### A table of minimum direct gap and density for crystals that contain sulfur

Here we have calculated the minimum direct gap and density for 13 crystals that contain sulfur, using WC as the method and SIESTA as the program, and collected the results in a table.

| crystal | structure | minimum direct gap (eV) | density (g/cm³) |
|---|---|---|---|
| Cu2ZnSnS4 | I-4 | 0.2 | 4.6 |
| PtS | P4_2/mmc | 0.2 | 10.2 |
| Ba2ZrS4 | I4/mmm | 0.6 | 4.3 |
| BaZrS3 | cubic perovskite | 0.7 | 4.4 |
| Rb2Ni3S4 | Fmmm | 0.8 | 4.1 |
| Na6S5O | P3 | 1.1 | 2.0 |
| Sr2SO | Pmma | 1.2 | 4.3 |
| CdS | zinc blende | 1.2 | 4.9 |
| InS | Pnnm | 1.4 | 5.3 |
| Rb2Pt3S4 | Fmmm | 1.4 | 6.6 |
| AlGaCu2S4 | I-4 | 1.4 | 3.9 |
| Zn3Be2Se2S3 | R3m | 2.2 | 4.2 |
| KAuS | Cmcm | 2.3 | 5.6 |

Knowing the minimum direct gap of a crystal in this table does not tell us much about its density, since the two show no clear relation here.